The following table summarizes the band gap, mean nearest-neighbour distance and density of 7 crystals that contain aluminium, as calculated with SIESTA at the revPBE level. The mean atomic mass in the table is not a result of the calculations but follows directly from the chemical formula.

| crystal | band gap (eV) | mean atomic mass (u) | mean nearest-neighbour distance (Å) | density (g/cm³) |
|---|---|---|---|---|
| AlGaO3 (R32) | 3.5 | 28.94 | 1.9277 | 4.995 |
| YAlO3 (P6_3/mmc) | 3.5 | 32.78 | 1.9584 | 4.451 |
| AlGa5N6 (Cm) | 2.0 | 38.30 | 1.9594 | 5.361 |
| GaAlP2 (P-4m2) | 1.7 | 39.66 | 2.3998 | 3.076 |
| Sc2AlN3 (Cmc2_1) | 1.0 | 26.49 | 1.9810 | 3.473 |
| Al3AsPN (P3m1) | 0.0 | 33.47 | 2.1793 | 3.021 |
| TiAlCoPt (Pmmm) | 0.0 | 82.22 | 2.6471 | 9.467 |

The mean nearest-neighbour distance of YAlO3 and Sc2AlN3 is almost the same (1.9584 Å and 1.9810 Å), but their band gap differs clearly (3.5 eV and 1.0 eV). Crystals with a larger mean nearest-neighbour distance tend to have a smaller band gap.

A deviation is observed for GaAlP2 compared with Sc2AlN3. Its mean nearest-neighbour distance is larger (2.3998 Å against 1.9810 Å), but its band gap (1.7 eV) is larger than that of Sc2AlN3 (1.0 eV). The mean band gap amounts to 2.4 eV for the 3 crystals that contain gallium and to 1.1 eV for the others.

With revPBE, the calculated volumes typically exceed the measured ones by a small amount, which leads to slightly underestimated densities.